# Results for crystals of space group P4/mmm: density and mean nearest-neighbour distance

The following table holds the density and mean nearest-neighbour distance of 9 crystals of space group P4/mmm. All values come from calculations with PBEsol in VASP.

| crystal | density (g/cm³) | mean nearest-neighbour distance (Å) |
|---|---|---|
| YPtSn2 | 10.2 | 3.092 |
| CaSnSe2 | 5.1 | 2.959 |
| NaLiICl | 3.2 | 2.851 |
| Ti2AlCo | 5.4 | 2.664 |
| Co2NiSn | 9.9 | 2.589 |
| KCu4S3 | 4.8 | 2.424 |
| FeNiSi4 | 4.9 | 2.304 |
| SrNiCO2 | 5.4 | 2.052 |
| AlTlNi6N2 | 9.3 | 2.044 |

The density is highest for YPtSn2, at 10.2 g/cm³, and lowest for NaLiICl, at 3.2 g/cm³. The density does not follow the mean nearest-neighbour distance in any clear way across these crystals. The mean nearest-neighbour distance barely separates SrNiCO2 (2.052 Å) from AlTlNi6N2 (2.044 Å), while the density does: 5.4 g/cm³ against 9.3 g/cm³.